Band gaps across a set of crystals that contain tungsten

The values in this table were calculated, not taken from elsewhere: band gaps for 9 crystals that contain tungsten, from HSE06@PBE runs in GPAW. The geometries came from an earlier relaxation with rVV10. I took the mean atomic mass directly from the formula, as it did not come out of the calculations.

| crystal | structure | mean atomic mass (u) | band gap (eV) |
|---|---|---|---|
| ZnWO4 | C2/c | 52 | 4.9 |
| WO2 | P6_3/mmc | 72 | 1.7 |
| WS2 | P6_3/mmc | 83 | 1.5 |
| WMoS4 | P-6m2 | 68 | 1.4 |
| WSe2 | P6_3/mmc | 114 | 1.4 |
| WMo3Se8 | P-6m2 | 92 | 1.3 |
| WTe2 | P6_3/mmc | 146 | 1.2 |
| WMoTe4 | P-6m2 | 132 | 1.1 |
| WMoTe2Se2 | P3m1 | 115 | 1.0 |

Crystals with a larger band gap mostly had a lower mean atomic mass. This did not hold for WTe2 compared with WMoTe2Se2. With a larger band gap of 1.2 eV against 1.0 eV, WTe2 still had a higher mean atomic mass, 146 u against 115 u.